**Comparing formation energy, effective electron mass and effective hole mass in crystals of space group R3m that contain germanium**

The table below collects the formation energy, effective electron mass and effective hole mass for 11 crystals of space group R3m that contain germanium, computed with r2SCAN in VASP.

| crystal | formation energy (eV/atom) | electron mass (mₑ) | hole mass (mₑ) |
|---|---|---|---|
| LuGe3H3O6 | -1.4828 | 0.87 | 3.2 |
| KGeAsO | -0.4560 | 0.42 | 1.0 |
| Ti4NiPt3Ge4 | -0.9093 | 2.24 | 0.7 |
| Ti2Pt2SiGe | -1.0251 | 0.57 | 0.7 |
| Ge3Sn2Te4Se | -0.1450 | 0.25 | 0.5 |
| Zr4NiPt3Ge4 | -1.0515 | 1.28 | 0.5 |
| CdGeTeS | -0.2844 | 0.23 | 0.4 |
| NaGeI3 | -0.8110 | 0.27 | 0.2 |
| TlGeI3 | -0.5926 | 0.33 | 0.2 |
| KGeI3 | -0.9722 | 0.35 | 0.2 |
| Si7Ge3 | 0.0112 | 0.26 | 0.2 |

There's a trend here: go to a higher formation energy and the effective electron mass tends to be smaller. Take KGeAsO and NaGeI3, though. The formation energy of KGeAsO is higher, -0.4560 eV/atom to -0.8110 eV/atom, but its effective electron mass, at 0.42 mₑ, is larger than the 0.27 mₑ of NaGeI3. A further pair goes against the trend. Comparing Ti4NiPt3Ge4 with LuGe3H3O6, the formation energy is -0.9093 eV/atom against -1.4828 eV/atom, so Ti4NiPt3Ge4 has the higher formation energy, while its effective electron mass comes out larger: 2.24 mₑ against 0.87 mₑ. Nothing in the table has a formation energy above that of Si7Ge3, 0.0112 eV/atom, or below that of LuGe3H3O6, -1.4828 eV/atom.